Gap between filled and empty levels and defect formation energy of sulfur vacancies

The values in the following table, the gap between filled and empty levels and defect formation energy of 10 sulfur vacancies, were obtained from PBE+D3(BJ) calculations in VASP.

| crystal | crystal structure | defect | gap between filled and empty levels (eV) | defect formation energy (eV) |
|---|---|---|---|---|
| W4Te3S5 | Pm | S vacancy (site 1 of 5), cell of 23 atoms | 0.000 | 3.9 |
| Hf4TiS10 | C2/m | S vacancy (site 2 of 5), cell of 29 atoms | 0.000 | 3.6 |
| W4SeS7 | Cm | S vacancy (site 3 of 7), cell of 23 atoms | 0.370 | 3.5 |
| WMo3Se2S6 | P3m1 | S vacancy (site 3 of 6), cell of 35 atoms | 0.037 | 3.5 |
| W5Se4S6 | Cm | S vacancy (site 5 of 6), cell of 29 atoms | 0.577 | 3.5 |
| W3MoS8 | Imm2 | S vacancy (site 2 of 4), cell of 23 atoms | 0.446 | 3.5 |
| In2SeS | Cm | S vacancy (site 1 of 4), cell of 31 atoms | 0.312 | 2.5 |
| WS2 | R3m | S vacancy (site 2 of 2), cell of 35 atoms | 0.573 | 1.9 |
| Sn2SeS3 | P3m1 | S vacancy (site 1 of 3), cell of 23 atoms | 0.433 | 1.8 |
| ZrHfSn2S8 | P3m1 | S vacancy (site 2 of 8), cell of 35 atoms | 0.641 | 1.7 |

On the whole, the defect formation energy is lower where the gap between filled and empty levels is larger, although the rule is not strict. One exception is the S vacancy in W5Se4S6, which has a larger gap between filled and empty levels than the S vacancy in Sn2SeS3 (0.577 eV against 0.433 eV) but a higher defect formation energy (3.5 eV against 1.8 eV).

Each defect is neutral, and its energy assumes that atoms are exchanged with the pure elements.